# A table of maximum shift of a host atom, maximum gap near the Fermi level and outward shift of the neighbours for point defects in crystals that contain mercury

The table below lists the maximum shift of a host atom, maximum gap near the Fermi level and outward shift of the neighbours of 12 point defects in crystals that contain mercury, all calculated with PBE in VASP 6.6.1.

```json
[
  {"crystal": "Cs2CdHgF6", "crystal structure": "Fm-3m", "defect": "Cs vacancy, cell of 29 atoms", "max. shift of a host atom (Å)": 0.128, "max. gap near the Fermi level (eV)": 1.9, "mean outward shift of neighbours (Å)": 0.08},
  {"crystal": "Mg3HgO4", "crystal structure": "Cmmm", "defect": "O vacancy (next to 2 Hg and 4 Mg), cell of 31 atoms", "max. shift of a host atom (Å)": 0.482, "max. gap near the Fermi level (eV)": 1.5, "mean outward shift of neighbours (Å)": -0.03},
  {"crystal": "Cd4HgS5", "crystal structure": "R3m", "defect": "S vacancy (site 4 of 5), cell of 29 atoms", "max. shift of a host atom (Å)": 1.464, "max. gap near the Fermi level (eV)": 1.4, "mean outward shift of neighbours (Å)": -0.07},
  {"crystal": "Mg3HgSe2S2", "crystal structure": "Pmm2", "defect": "Se-on-Hg antisite, cell of 32 atoms", "max. shift of a host atom (Å)": 0.275, "max. gap near the Fermi level (eV)": 1.2, "mean outward shift of neighbours (Å)": -0.01},
  {"crystal": "MgHgS2", "crystal structure": "R3m", "defect": "S vacancy (next to 1 Hg and 3 Mg), cell of 27 atoms", "max. shift of a host atom (Å)": 1.390, "max. gap near the Fermi level (eV)": 1.1, "mean outward shift of neighbours (Å)": -0.13},
  {"crystal": "Zn2Hg2SeS3", "crystal structure": "Pmm2", "defect": "S vacancy (site 2 of 2), cell of 31 atoms", "max. shift of a host atom (Å)": 0.722, "max. gap near the Fermi level (eV)": 1.1, "mean outward shift of neighbours (Å)": -0.07},
  {"crystal": "ZnHgS2", "crystal structure": "R3m", "defect": "S vacancy (next to 4 Zn), cell of 31 atoms", "max. shift of a host atom (Å)": 0.735, "max. gap near the Fermi level (eV)": 0.6, "mean outward shift of neighbours (Å)": -0.02},
  {"crystal": "CdHg2Te3", "crystal structure": "C2", "defect": "Hg-on-Cd antisite, −1.2% biaxial strain in the (001) plane, cell of 24 atoms", "max. shift of a host atom (Å)": 0.065, "max. gap near the Fermi level (eV)": 0.6, "mean outward shift of neighbours (Å)": 0.01},
  {"crystal": "HgCdSe2", "crystal structure": "P3m1", "defect": "Se vacancy (next to 1 Cd and 3 Hg), cell of 35 atoms", "max. shift of a host atom (Å)": 1.753, "max. gap near the Fermi level (eV)": 0.5, "mean outward shift of neighbours (Å)": -0.10},
  {"crystal": "Mg2Hg3Te4S", "crystal structure": "Cm", "defect": "Mg vacancy (next to 4 Te), cell of 29 atoms", "max. shift of a host atom (Å)": 0.364, "max. gap near the Fermi level (eV)": 0.3, "mean outward shift of neighbours (Å)": -0.25},
  {"crystal": "ZnCdHgTe3", "crystal structure": "P3m1", "defect": "Cd vacancy, cell of 23 atoms", "max. shift of a host atom (Å)": 0.304, "max. gap near the Fermi level (eV)": 0.3, "mean outward shift of neighbours (Å)": -0.25},
  {"crystal": "Cd2HgTe3", "crystal structure": "I-4m2", "defect": "Cd vacancy, cell of 29 atoms", "max. shift of a host atom (Å)": 0.236, "max. gap near the Fermi level (eV)": 0.3, "mean outward shift of neighbours (Å)": -0.23}
]
```

A larger maximum gap near the Fermi level and a larger outward shift of the neighbours tend to go together in these crystals, even if not every crystal fits the pattern. Look at the S vacancy in Cd4HgS5 and the Hg-on-Cd antisite in CdHg2Te3 to see that the rule is not strict: the S vacancy in Cd4HgS5 has a larger maximum gap near the Fermi level (1.4 eV against 0.6 eV), but a smaller outward shift of the neighbours (-0.07 Å against 0.01 Å). The mean maximum gap near the Fermi level is 0.4 eV for the 4 crystals that contain tellurium and 1.2 eV for all other crystals in the table.